The Drude plasma energy and c-axis product of resistivity and mean free path of 9 crystals with the hcp structure were calculated with PBE, using FLEUR MaX-R8.1, and are given in the table. Relaxation of the structures was done earlier, with PBEsol.

```
crystal	Drude plasma energy (eV)	c-axis product of resistivity and mean free path (×10⁻¹⁶ Ω m²)
Sc	3.955	4.99
Zr	4.129	9.57
Y	4.138	6.16
Hf	4.260	11.29
Lu	4.398	5.80
Re	7.741	4.47
Ru	8.913	3.79
Ag	9.069	8.71
Zn	9.232	7.55
```

No clear relation between Drude plasma energy and c-axis product of resistivity and mean free path shows in this table. Drude plasma energy is almost the same for Ru and Ag, 8.913 eV and 9.069 eV, while c-axis product of resistivity and mean free path differs clearly: 3.79 ×10⁻¹⁶ Ω m² against 8.71 ×10⁻¹⁶ Ω m². Drude plasma energy is highest for Zn (9.232 eV) and lowest for Sc (3.955 eV).